**Table of maximum atomic spin moment and density for crystals that contain phosphorus**

This section records the maximum atomic spin moment and density calculated for 14 crystals that contain phosphorus. All values came from PBE calculations carried out in VASP.

| crystal | max. spin moment of an atom (μB) | density (g/cm³) |
|---|---|---|
| CaLi3MnP3 (R-3) | 1.9 | 2.4 |
| CsMn2P2 (I4/mmm) | 1.9 | 4.7 |
| TiFeP (half-Heusler) | 0.6 | 5.4 |
| LiCoPO4 (Pnma) | 2.6 | 3.8 |
| CsCrP2Se7 (C2) | 2.8 | 3.8 |
| ZrFeP (P-62m) | 1.3 | 6.9 |
| Ni2PBr (R3m) | 0.4 | 5.1 |
| LiCuPO4 (R-3) | 0.5 | 3.4 |
| EuZnAlP2 (P3m1) | 6.5 | 5.1 |
| LiFePO4 (Fdd2) | 3.6 | 3.5 |
| FeAuP (P-62m) | 2.6 | 10.2 |
| Cu2P2O7 (C2/m) | 0.6 | 3.9 |
| Co4SnP (P-6m2) | 0.6 | 8.8 |
| GaFe2P (P2_1) | 1.1 | 7.4 |

The maximum atomic spin moment and the density did not appear to be related in any clear way for these crystals. No crystal in the table exceeded EuZnAlP2 in maximum atomic spin moment (6.5 μB), and none fell below Ni2PBr (0.4 μB).